This table holds calculated Poisson's ratio and maximum zone-centre phonon frequency without LO shift for 9 crystals that contain molybdenum. The method is PBE+D3(BJ), and the program is GPAW. Unlike the other columns, the mean atomic mass is taken from the formula alone.

```
crystal     structure  Poisson's ratio  max. phonon at Γ, no LO shift (cm⁻¹)  mean atomic mass (u)
WMoTe4          P-6m2           0.1627                                 286.0                131.70
WMoTe2Se2       P-6m2           0.1838                                 295.5                115.49
W3MoTe2Se6       Pmm2           0.1885                                 315.8                114.71
MoTeSe            R3m           0.2151                                 318.7                100.84
MoTeSe          P-6m2           0.1891                                 336.9                100.84
Mo4TeSe7           Pm           0.1998                                 346.6                 88.68
WMoSe3S            Cm           0.2033                                 399.6                 91.46
Mo4Te3Se4S       P3m1           0.1985                                 407.1                 92.88
MoSeS             R3m           0.2112                                 437.7                 68.99
```

Crystals with a higher mean atomic mass mostly have a lower Poisson's ratio. MoTeSe (R3m) and Mo4TeSe7 go against this. MoTeSe (R3m) has the higher mean atomic mass, 100.84 u to 88.68 u, while its Poisson's ratio of 0.2151 is higher than the 0.1998 of Mo4TeSe7. If we group by whether the crystals contain tungsten, the 4 that do average 0.1846 in Poisson's ratio, and the others 0.2027.